Calculated ionisation energy, electron affinity, surface energy and band gap of films that contain magnesium

The ionisation energy, electron affinity, surface energy and band gap given here for 11 films that contain magnesium are results of PBE calculations run in GPAW 26.7.0.

| crystal | crystal structure | film | ionisation energy (eV) | electron affinity (eV) | surface energy (J/m²) | band gap (eV) |
|---|---|---|---|---|---|---|
| MgZn2CdTe4(010) | Cm | 9.0 Å | 5.410 | 3.6 | 0.233 | 1.8 |
| MgTe(110) | zinc blende | 6.9 Å | 5.685 | 3.4 | 0.334 | 2.3 |
| Mg3Bi2(11-20) | P-3m1 | 4.7 Å | 4.543 | 3.5 | 0.340 | 1.1 |
| MgCd2SeS2(11-20) | P3m1 | 8.4 Å | 6.120 | 4.2 | 0.372 | 2.0 |
| Mg2ZnCdS4(11-20) | P3m1 | 8.1 Å | 6.298 | 3.7 | 0.421 | 2.6 |
| Mg2CdO3(010) | Immm | 9.0 Å | 5.019 | 3.3 | 0.623 | 1.8 |
| BaMgC2O6(11-20) | R-3m | 5.1 Å | 6.348 | 2.4 | 0.689 | 3.9 |
| Mg2Zn3O5(100) | C2/m | 10.2 Å | 5.156 | 4.0 | 0.966 | 1.2 |
| MgSiN2(11-20) | R3m | 6.2 Å | 4.955 | 3.3 | 0.995 | 1.7 |
| MgSnN2(11-20) | P3m1 | 8.6 Å | 5.045 | 4.8 | 1.268 | 0.2 |
| MgZnO2(11-20) | R-3m | 7.6 Å | 4.729 | 3.9 | 1.718 | 0.9 |

BaMgC2O6(11-20) has the highest ionisation energy in the set, 6.348 eV, while Mg3Bi2(11-20) has the lowest ionisation energy, 4.543 eV. Most crystals with a larger band gap also show a higher ionisation energy. An exception appears when Mg3Bi2(11-20) is compared with MgSnN2(11-20). With a band gap of 1.1 eV against 0.2 eV, Mg3Bi2(11-20) has the larger band gap, while its ionisation energy (4.543 eV) is lower than that of MgSnN2(11-20) (5.045 eV). A similar exception appears for Mg2CdO3(010) relative to Mg2Zn3O5(100). Its band gap is larger (1.8 eV against 1.2 eV), while its ionisation energy is lower (5.019 eV against 5.156 eV).